Maximum atomic spin moment and band gap across sheets that contain chlorine

Computed with PBEsol (GPAW 26.7.0): maximum atomic spin moment and band gap for 7 sheets that contain chlorine. The crystal structures used here were relaxed with rev-vdW-DF2 first.

| crystal | form | max. spin moment of an atom (μB) | band gap (eV) |
|---|---|---|---|
| MnCl2 | 2 layers | 4.375 | 1.839 |
| MnGeCl6 | 2 layers | 4.270 | 0.724 |
| ScFeCl6 | single layer | 3.810 | 0.737 |
| Mn2As3P2Cl3 | single layer | 3.695 | 0.000 |
| FeCl2 | 2 layers | 3.403 | 0.000 |
| Fe2AsCl | 2 layers | 2.272 | 0.000 |
| MoCl3 | 2 layers | 0.756 | 0.315 |

A larger band gap usually goes with a larger maximum atomic spin moment. MoCl3 and Mn2As3P2Cl3 go against this: MoCl3 has the larger band gap (0.315 eV vs 0.000 eV), yet its maximum atomic spin moment is smaller (0.756 μB vs 3.695 μB). Mean band gap: 0.854 eV for the 3 crystals that contain manganese, 0.263 eV for the others.